Calculations with PBEsol in GPAW give the substitution energy and density of states near the Fermi level of the 8 oxygen-doped crystals shown in the table.

| crystal | crystal structure | defect | substitution energy (eV) | DOS within 0.4 eV of the Fermi level (states/eV per atom) |
|---|---|---|---|---|
| ZrN | rock salt | O-doped, cell of 32 atoms | -1.43 | 0.311 |
| Nb2CN | Amm2 | O-doped, cell of 24 atoms | -2.78 | 0.393 |
| Ti3Zn3N | Fd-3m | O-doped, cell of 28 atoms | -1.55 | 0.702 |
| Zr2HfTiN2 | Amm2 | O-doped, cell of 24 atoms | -1.45 | 0.512 |
| TaN | WC type | O-doped, cell of 36 atoms | -0.35 | 0.077 |
| MoN | P6_3mc | O-doped, cell of 32 atoms | -1.06 | 0.385 |
| Hf2Ti3N5 | C2/m | O-doped, cell of 30 atoms | -1.58 | 0.390 |
| ZrTaCN | P4/mmm | O-doped, cell of 32 atoms | -1.35 | 0.326 |

Crystals with a higher density of states near the Fermi level generally have a lower substitution energy. The tendency does not hold for O-doped Ti3Zn3N and O-doped Nb2CN: the density of states near the Fermi level of O-doped Ti3Zn3N is higher (0.702 states/eV per atom against 0.393 states/eV per atom), while its substitution energy is higher (-1.55 eV against -2.78 eV). The density of states near the Fermi level of O-doped Nb2CN (0.393 states/eV per atom) is close to that of O-doped Hf2Ti3N5 (0.390 states/eV per atom), while the substitution energy is -2.78 eV and -1.58 eV respectively.

Each defect is neutral, and its energy assumes that atoms are exchanged with the pure elements.